**Crystals that contain tungsten, densities of states near the Fermi level**

I calculated the densities of states near the Fermi level of 8 crystals that contain tungsten with LDA, using FLEUR, and collected the results in the table below. Before these calculations, the crystal structures were relaxed with PBEsol. The mean atomic mass follows from the chemical formula alone, so it is not a computed result.

```json
[
  {"crystal": "VW4C5", "structure": "P-6m2", "DOS within 0.2 eV of the Fermi level (states/eV per atom)": 0.32, "mean atomic mass (u)": 85},
  {"crystal": "ZrW4C5", "structure": "P-6m2", "DOS within 0.2 eV of the Fermi level (states/eV per atom)": 0.35, "mean atomic mass (u)": 89},
  {"crystal": "TiAl6W", "structure": "P4/mmm", "DOS within 0.2 eV of the Fermi level (states/eV per atom)": 0.35, "mean atomic mass (u)": 49},
  {"crystal": "CrW3C2N2", "structure": "Fmm2", "DOS within 0.2 eV of the Fermi level (states/eV per atom)": 0.38, "mean atomic mass (u)": 82},
  {"crystal": "TaW4", "structure": "R-3m", "DOS within 0.2 eV of the Fermi level (states/eV per atom)": 0.39, "mean atomic mass (u)": 183},
  {"crystal": "W2N", "structure": "rutile", "DOS within 0.2 eV of the Fermi level (states/eV per atom)": 0.62, "mean atomic mass (u)": 127},
  {"crystal": "WPb2", "structure": "P6_222", "DOS within 0.2 eV of the Fermi level (states/eV per atom)": 0.64, "mean atomic mass (u)": 199},
  {"crystal": "WP", "structure": "wurtzite", "DOS within 0.2 eV of the Fermi level (states/eV per atom)": 0.65, "mean atomic mass (u)": 107}
]
```

I see a tendency for crystals with a higher density of states near the Fermi level to have a higher mean atomic mass too, with some exceptions. WP has a higher density of states near the Fermi level than TaW4 (0.65 states/eV per atom against 0.39 states/eV per atom), yet its mean atomic mass is lower (107 u against 183 u). WPb2 and WP show how far apart the mean atomic mass can be at nearly equal density of states near the Fermi level: 0.64 states/eV per atom and 0.65 states/eV per atom for the density of states near the Fermi level, 199 u and 107 u for the mean atomic mass.